# Crystals that contain tin and their density, volume per atom and band gap

The table lists the density, volume per atom and band gap of 8 crystals that contain tin. All values were calculated with MS2 in GPAW 26.7.0.

| crystal | structure | density (g/cm³) | volume per atom (Å³) | band gap (eV) |
|---|---|---|---|---|
| KSnSb | P6_3mc | 4.28 | 36.192 | 0.65 |
| Si6GeSn5 | P3m1 | 4.45 | 25.973 | 0.00 |
| SiSn | wurtzite | 4.50 | 27.062 | 0.64 |
| SiGe2Sn | P3m1 | 4.91 | 24.713 | 0.00 |
| SiGe2Sn | P-4m2 | 4.92 | 24.636 | 0.40 |
| SnSiO4 | Cmmm | 5.88 | 9.922 | 2.68 |
| InSn | CsCl type | 7.61 | 25.486 | 0.00 |
| Pt3Sn | Cu3Au type | 18.33 | 15.942 | 0.00 |

The volume per atom and the density tend to move in opposite directions. A larger volume per atom mostly comes with a lower density. One exception is InSn against SiGe2Sn (P-4m2). InSn has the larger volume per atom (25.486 Å³ against 24.636 Å³). Yet its density is higher: 7.61 g/cm³ against 4.92 g/cm³. InSn has the larger volume per atom. Yet InSn is the denser of the two. The reason is atomic mass. Its mean atomic mass is 116.76 u, against 73.01 u for SiGe2Sn (P-4m2). Density is mean atomic mass over volume per atom, so the heavier atoms decide. Split the table into two groups. The 5 crystals that contain silicon average 4.93 g/cm³ in density. The rest average 10.07 g/cm³.